We calculate the volume per atom and formation energy of 8 crystals that contain germanium with SevenNet-0, running SevenNet, and collect the results in this table. Whether all of these crystals can be made lies outside what these calculations show. Some are known only on paper.

```
crystal      structure  volume per atom (Å³)  formation energy (eV/atom)
Zr2HfGeO8         Amm2                  11.5                       -2.86
Hf3Co3Si2Ge      P-62m                  14.8                       -0.76
Ta2Si3Ge            C2                  15.3                       -0.40
SrGeTeS6          P312                  25.9                       -0.40
GeS2             I-42d                  25.1                       -0.32
CoNi2Ge6         P-3m1                  15.6                       -0.21
PtWGe            P-62m                  15.7                        0.01
Ge3Sn              R3m                  26.9                        0.04
```

The volume per atom and the formation energy tend to rise together: a larger volume per atom usually comes with a higher formation energy. Compare SrGeTeS6 with CoNi2Ge6: SrGeTeS6 has a larger volume per atom (25.9 Å³ against 15.6 Å³), and still its formation energy is lower (-0.40 eV/atom against -0.21 eV/atom). The table's largest volume per atom belongs to Ge3Sn (26.9 Å³), its smallest to Zr2HfGeO8 (11.5 Å³).